Here we list 8 point defects in crystals that contain indium together with their maximum shift of a host atom, maximum atomic spin moment and outward shift of the neighbours. The values are results of PBE calculations that we run in GPAW 26.7.0.

```
crystal    crystal structure                                             defect  max. shift of a host atom (Å)  max. spin moment of an atom (μB)  mean outward shift of neighbours (Å)
In2CdSe4               P-42m                       In vacancy, cell of 27 atoms                          1.005                              0.08                                  -0.7
Al3InP4                 Amm2                       In vacancy, cell of 31 atoms                          0.785                              0.13                                   0.2
ScIn3O6                   R3         In vacancy (site 1 of 3), cell of 29 atoms                          0.319                              0.33                                   0.2
AlInCdO4                 R3m                       Al vacancy, cell of 27 atoms                          0.290                              0.33                                   0.2
AlInO3              P6_3/mmc                       Al vacancy, cell of 29 atoms                          0.256                              0.34                                   0.2
Ga5In2As7                 Cm  As-on-Ga antisite (site 3 of 5), cell of 28 atoms                          0.132                              0.01                                   0.1
KInS2                   R-3m                        K vacancy, cell of 27 atoms                          0.123                              0.05                                   0.0
GaInTeSe                   –         Ga-on-Te antisite, sheet, cell of 36 atoms                          0.085                              0.10                                   0.1
```

At the top of the range for maximum atomic spin moment stands the Al vacancy in AlInO3 with 0.34 μB. At the bottom stands the As-on-Ga antisite in Ga5In2As7 with 0.01 μB. Most crystals that have a larger maximum atomic spin moment also show a larger outward shift of the neighbours. Compare the In vacancy in In2CdSe4 with the As-on-Ga antisite in Ga5In2As7: the In vacancy in In2CdSe4 has the larger maximum atomic spin moment, 0.08 μB against 0.01 μB, while its outward shift of the neighbours of -0.7 Å is smaller than the 0.1 Å of the As-on-Ga antisite in Ga5In2As7. Averaging the maximum atomic spin moment gives 0.33 μB over the 3 crystals that contain oxygen and 0.07 μB over the others.